Calculated mean nearest-neighbour distance and density for crystals that contain scandium

This table gathers calculated mean nearest-neighbour distance and density for 10 crystals that contain scandium. The calculations were done in UPET with PET-MAD-S 1.6. Note for the mean atomic mass: it comes from the formula alone, not from the calculations.

| crystal | structure | mean atomic mass (u) | mean nearest-neighbour distance (Å) | density (g/cm³) |
|---|---|---|---|---|
| Sc3Al2BN6 | P3m1 | 24 | 1.868 | 3.34 |
| KSc2AgS4 | P2/m | 46 | 2.670 | 3.54 |
| YScAl2N4 | Pm | 30 | 1.952 | 3.80 |
| CsRbNaScF6 | P4_2/mmc | 40 | 2.261 | 4.05 |
| Sc3CoC4 | Immm | 30 | 1.868 | 4.56 |
| Sc2AlGaN4 | P4mm | 30 | 2.036 | 4.96 |
| ScSe | P6_3/mmc | 62 | 2.706 | 5.06 |
| Sc3InN4 | R-3m | 38 | 2.250 | 5.48 |
| ScAuO2 | P6_3/mmc | 68 | 2.069 | 8.20 |
| ScAuSi | P-6m2 | 90 | 2.611 | 8.43 |

The mean atomic mass and the mean nearest-neighbour distance mostly rise together here. ScAuO2 and KSc2AgS4 go against this. Although ScAuO2 has the higher mean atomic mass of the two, 68 u against 46 u, its mean nearest-neighbour distance is smaller, 2.069 Å against 2.670 Å. We find a further case in ScAuSi and ScSe. With 90 u, the mean atomic mass of ScAuSi is higher than the 62 u of ScSe, yet the mean nearest-neighbour distance of ScAuSi, 2.611 Å, is smaller than that of ScSe, 2.706 Å.